## Volume per atom and heat capacity at 300 K across crystals of space group I4_1md

Here we have 8 crystals of space group I4_1md, and the table gives their volume per atom and heat capacity at 300 K as we calculate them with PBEsol in VASP 6.6.1.

| crystal | volume per atom (Å³) | isobaric heat capacity at 300 K (J/(K·mol of atoms)) |
|---|---|---|
| TaAs | 17.083 | 23 |
| WAs | 16.037 | 24 |
| NbP | 15.533 | 21 |
| TaP | 15.463 | 22 |
| MoP | 14.183 | 22 |
| HfSnO4 | 12.319 | 19 |
| TaN | 10.656 | 19 |
| SiGeO4 | 8.634 | 16 |

The table shows a clear tendency. Crystals whose volume per atom is larger mostly have a heat capacity at 300 K that is higher too. NbP breaks this: its volume per atom is 15.533 Å³ against 14.183 Å³ for MoP, so it has the larger volume per atom, yet its heat capacity at 300 K of 21 J/(K·mol of atoms) is lower than the 22 J/(K·mol of atoms) of MoP. The heat capacity at 300 K runs from 16 J/(K·mol of atoms) for SiGeO4 up to 24 J/(K·mol of atoms) for WAs. The heat capacity at 300 K increases all the way along this series, where only one element moves down its group: TaN 19 J/(K·mol of atoms), TaP 22 J/(K·mol of atoms), TaAs 23 J/(K·mol of atoms).